Listed below are 11 films that contain arsenic together with their mean nearest-neighbour distance and surface energy. These quantities were computed with MACE-MPA-0, and the calculations were run in MACE.

| crystal | crystal structure | film | mean nearest-neighbour distance (Å) | surface energy (J/m²) |
|---|---|---|---|---|
| In3AsPN(11-20) | P3m1 | 6.1 Å | 2.3490 | 0.45 |
| Ga5SbAs4(11-20) | R3m | 4.1 Å | 2.4637 | 0.47 |
| Al6Sb3As2P(010) | Cm | 6.2 Å | 2.4667 | 0.50 |
| SbAs(11-20) | R3m | 6.1 Å | 2.6242 | 0.50 |
| Al2BSbAs2(100) | Imm2 | 3.9 Å | 2.1940 | 0.53 |
| In2AsP(110) | I-42d | 6.3 Å | 2.5666 | 0.53 |
| In5AsP4(100) | Imm2 | 6.4 Å | 2.5519 | 0.55 |
| Al3SbAs2(100) | Imm2 | 8.3 Å | 2.4844 | 0.57 |
| AlGa4As5(010) | Cm | 6.0 Å | 2.4535 | 0.60 |
| GaAl3As4(11-20) | R3m | 4.0 Å | 2.4348 | 0.61 |
| FeAs2(100) | Pnnm | 7.9 Å | 2.2944 | 1.82 |

The values of the surface energy span the interval between 0.45 J/m², found for In3AsPN(11-20), and 1.82 J/m², found for FeAs2(100). Within this table, the surface energy and the mean nearest-neighbour distance show no clear relation to each other.